The 13 crystals that contain aluminium in this table are compared by minimum direct gap and mean nearest-neighbour distance. The calculations used PBE and were run in the unnamed plane-wave code.

| crystal | structure | minimum direct gap (eV) | mean nearest-neighbour distance (Å) |
|---|---|---|---|
| YAl6GaO12 | P1 | 3.94 | 1.8241 |
| Al3Ga2BN6 | P3m1 | 2.82 | 1.8325 |
| AlGa3O6 | Cm | 2.61 | 1.8520 |
| LuAlO3 | R-3c | 4.96 | 1.9634 |
| ScAl2BiO6 | R3 | 3.09 | 1.9714 |
| AlInO3 | R32 | 2.61 | 1.9908 |
| ScAlAg2O4 | P-3m1 | 2.22 | 2.0553 |
| AlN | WC type | 1.58 | 2.0864 |
| AlBAs2 | R3m | 0.46 | 2.1959 |
| Al2Se3 | P6_1 | 2.38 | 2.4087 |
| Al2Ga3As5 | R3m | 0.59 | 2.4828 |
| AlSb2AsP2 | P3m1 | 0.71 | 2.5248 |
| Al2Te3 | P6_1 | 1.53 | 2.6357 |

There is a general tendency for the minimum direct gap to be smaller where the mean nearest-neighbour distance is larger. The tendency does not hold for Al2Te3 and AlBAs2. The mean nearest-neighbour distance of Al2Te3, 2.6357 Å, is larger than that of AlBAs2, 2.1959 Å, but its minimum direct gap, 1.53 eV, is larger than the 0.46 eV of AlBAs2. The minimum direct gap is largest for LuAlO3 (4.96 eV) and smallest for AlBAs2 (0.46 eV). Similar mean nearest-neighbour distances do not imply similar minimum direct gaps. LuAlO3 has a mean nearest-neighbour distance of 1.9634 Å and ScAl2BiO6 one of 1.9714 Å, yet their minimum direct gaps are 4.96 eV and 3.09 eV.